For 11 sheets that contain germanium, the table gives the band gap and electron affinity as calculated with LDA in CP2K.

\begin{tabular}{lrrr}
\hline
crystal & form & band gap (eV) & electron affinity (eV) \\
\hline
Ge3Sb2O9 & single layer & 4.233 & 2.267 \\
GeSiC2 & single layer & 2.341 & 2.703 \\
Ge4TeSe3 & single layer & 0.793 & 3.525 \\
Ge6Te5S & single layer & 0.745 & 3.573 \\
GeAsSe & single layer & 1.974 & 3.671 \\
GaGeTe & single layer & 1.064 & 4.081 \\
GeC & 4 layers & 0.537 & 4.333 \\
Ge2Sb2Se5 & single layer & 0.504 & 4.706 \\
CrGeTe3 & 2 layers & 0.325 & 4.883 \\
Ge2Bi2S5 & single layer & 0.587 & 5.202 \\
GeSn3Se8 & 2 layers & 0.264 & 5.703 \\
\hline
\end{tabular}

At the top of the range for band gap stands Ge3Sb2O9 with 4.233 eV. At the bottom stands GeSn3Se8 with 0.264 eV. Most crystals that have a larger electron affinity show a smaller band gap. One departure is seen for GeAsSe, whose electron affinity of 3.671 eV is larger than the 3.525 eV of Ge4TeSe3, while its band gap of 1.974 eV is larger than the 0.793 eV of Ge4TeSe3.